For 14 point defects in crystals that contain boron, the density of states near the Fermi level and change in volume per atom were calculated with PBE in the unnamed code, and the results are collected below.

| crystal | crystal structure | defect | DOS within 0.4 eV of the Fermi level (states/eV per atom) | change in volume (%) |
|---|---|---|---|---|
| LuNi2B2C | I4/mmm | Mn-doped, cell of 30 atoms | 0.28 | 0.14 |
| Al2FeB6 | R-3m | 6.25% Ge | 0.21 | 0.85 |
| FeB | Pnma | 12.5% Co | 0.77 | -0.27 |
| Re7B3 | P6_3mc | 16.7% S | 0.59 | 2.66 |
| TaZnB4 | Pmmm | Ga-doped, cell of 24 atoms | 0.21 | 0.20 |
| Ta3Ru5B2 | P4/mbm | Hf-doped, cell of 40 atoms | 0.23 | 0.39 |
| AlGaW2B2 | Amm2 | Zn-doped, cell of 30 atoms | 0.21 | 0.03 |
| FeNiB2 | Pmn2_1 | 25% Mn | 0.52 | 1.18 |
| NiB | Cmcm | 12.5% Cu | 0.36 | 1.42 |
| FeCo3B2 | Fmm2 | Cu-doped, cell of 36 atoms | 0.89 | 0.06 |
| Mn2AlB2 | Cmmm | Mo-doped, cell of 25 atoms | 0.57 | 2.88 |
| ScNb2VB4 | Amm2 | Ta-doped, cell of 32 atoms | 0.44 | 1.25 |
| ZrB2 | P6/mmm | Cl-doped, cell of 24 atoms | 0.27 | 5.94 |
| HfB2 | P6/mmm | Y-doped, cell of 54 atoms | 0.07 | 0.99 |

Sorting the crystals by change in volume per atom leaves their density of states near the Fermi level without any recognisable pattern. Of the crystals in the table, Cl-doped ZrB2 has the largest change in volume per atom, at 5.94 %, while FeB with 12.5% Co has the smallest, at -0.27 %.